## Formation energy, elastic constant C12 and elastic constant C33 of crystals that contain zirconium

We calculated the formation energy, elastic constant C12 and elastic constant C33 of 9 crystals that contain zirconium with PET-OMAD-S, using UPET. The results are listed below.

| crystal | formation energy (eV/atom) | C12 (GPa) | C33 (GPa) |
|---|---|---|---|
| Zr2HfN3 (I4/mmm) | -1.97 | 221 | 542 |
| Zr3Hf2TiN6 (P3m1) | -1.95 | 137 | 373 |
| ZrVN (P4/nmm) | -1.32 | 168 | 387 |
| ZrNb2Si2N5 (R3m) | -0.93 | 216 | 373 |
| Zr3Pd5 (P4/mmm) | -0.75 | 154 | 245 |
| Zr3Sn3N8 (P-6) | -0.63 | 111 | 216 |
| ZrWN (P4/nmm) | -0.32 | 234 | 187 |
| Zr3Si3P8 (P-6) | -0.23 | 117 | 41 |
| MgZrOs2C4 (P4mm) | 0.37 | 154 | 278 |

There is a tendency for the formation energy to be lower when the elastic constant C33 is higher. MgZrOs2C4 and Zr3Sn3N8 go against this tendency. MgZrOs2C4 has the higher elastic constant C33 (278 GPa against 216 GPa), yet its formation energy is higher: 0.37 eV/atom against -0.63 eV/atom. Of all entries, MgZrOs2C4 has the highest formation energy (0.37 eV/atom) and Zr2HfN3 the lowest formation energy (-1.97 eV/atom).